Densities across crystals that contain palladium

Below you'll find densities for 11 crystals that contain palladium. These are calculated values (PET-OMat-S, run in UPET). The mean atomic mass doesn't come out of the calculations at all. It is fixed by the formula. Keep in mind that calculations like these don't tell you whether all of these crystals can actually be made. Some of them exist only on paper.

```
crystal          structure  density (g/cm³)  mean atomic mass (u)
Ba4Pd8Sb4PN3          I4mm              7.4                    98
Ti2PdPtSiGe           Pmm2              7.9                    83
LaPd2As2            I4/mmm              8.4                   100
Pd2Si         antifluorite              8.5                    80
EuPd2Sn2            P4/nmm              8.6                   120
Pd3Bi2Se2             C2/m              9.5                   128
CoNi2Pd3              Amm2             10.3                    83
InNiAuPd              P3m1             11.8                   119
Pd3Pt3Si2Ge            P-6             12.7                   115
AuPd3           Cu3Au type             13.5                   129
PdPt3                 Cmmm             18.5                   173
```

The density ranges from 7.4 g/cm³ for Ba4Pd8Sb4PN3 up to 18.5 g/cm³ for PdPt3. There is a general tendency for the mean atomic mass to be higher where the density is higher, with some exceptions. One exception is Pd2Si compared with Ba4Pd8Sb4PN3: the density of Pd2Si is higher (8.5 g/cm³ against 7.4 g/cm³), but its mean atomic mass is lower, at 80 u against 98 u. Even though its atoms are heavier, Ba4Pd8Sb4PN3 comes out less dense than Pd2Si. The reason is the volume per atom, 22.05 Å³ for Ba4Pd8Sb4PN3 versus 15.65 Å³ for Pd2Si. Since density is mean atomic mass divided by that volume, the extra room more than cancels the extra mass. A further case is Pd3Pt3Si2Ge versus Pd3Bi2Se2: with 12.7 g/cm³ against 9.5 g/cm³, Pd3Pt3Si2Ge has a higher density, but with 115 u against 128 u, its mean atomic mass is lower. The explanation for Pd3Bi2Se2 being less dense than Pd3Pt3Si2Ge, despite its heavier atoms, is space. Each atom in Pd3Bi2Se2 takes up 22.45 Å³, compared with 15.06 Å³ in Pd3Pt3Si2Ge, and density is mean atomic mass over volume per atom. The 3 crystals that contain platinum have a mean density of 13.0 g/cm³. The rest come to 9.8 g/cm³. Pd2Si and EuPd2Sn2 are practically tied on density (8.5 g/cm³ vs. 8.6 g/cm³), while the mean atomic mass differs clearly (80 u vs. 120 u).